This table covers 16 films with (010) faces. The surface energy and electron affinity shown for each were computed with PBEsol, and the runs were done in VASP 6.6.1.

```
crystal,crystal structure,film,surface energy (J/m²),electron affinity (eV)
AlGaInAs3(010),Imm2,8.2 Å,0.66,4.1
AlIn2P3(010),Cc,7.0 Å,0.67,3.9
Sn2Pb3Te3Se2(010),Imm2,6.3 Å,0.17,3.3
RbHfAgTe3(010),P2_1/m,8.3 Å,0.33,3.5
NaNO2(010),Imm2,8.1 Å,0.35,4.4
Ga5InAs6(010),Cm,12.2 Å,0.67,4.1
Ge3Sn2Te3Se2(010),Cm,4.2 Å,0.24,3.9
GaAlN2(010),Pmc2_1,5.4 Å,1.70,3.5
AlInP2(010),Cm,8.0 Å,0.72,3.8
CdAs(010),Pbca,7.8 Å,0.53,3.9
Ga3InSbAs3(010),Cm,4.2 Å,0.46,3.7
AlBN2(010),Pmc2_1,15.0 Å,2.92,3.2
Ga4InAs2P3(010),Cm,7.9 Å,0.71,4.1
WSbP(010),Cmc2_1,6.0 Å,1.16,4.7
GaAlSb2(010),Pmc2_1,22.5 Å,0.54,4.1
AlGaInN3(010),Cm,8.1 Å,1.84,4.3
```

In this table, AlBN2(010) has the highest surface energy, at 2.92 J/m², and Sn2Pb3Te3Se2(010) the lowest, at 0.17 J/m². In this table there is no clear relation between the electron affinity and the surface energy. The mean surface energy is 1.70 J/m² for the 4 crystals that contain nitrogen and 0.57 J/m² for all others.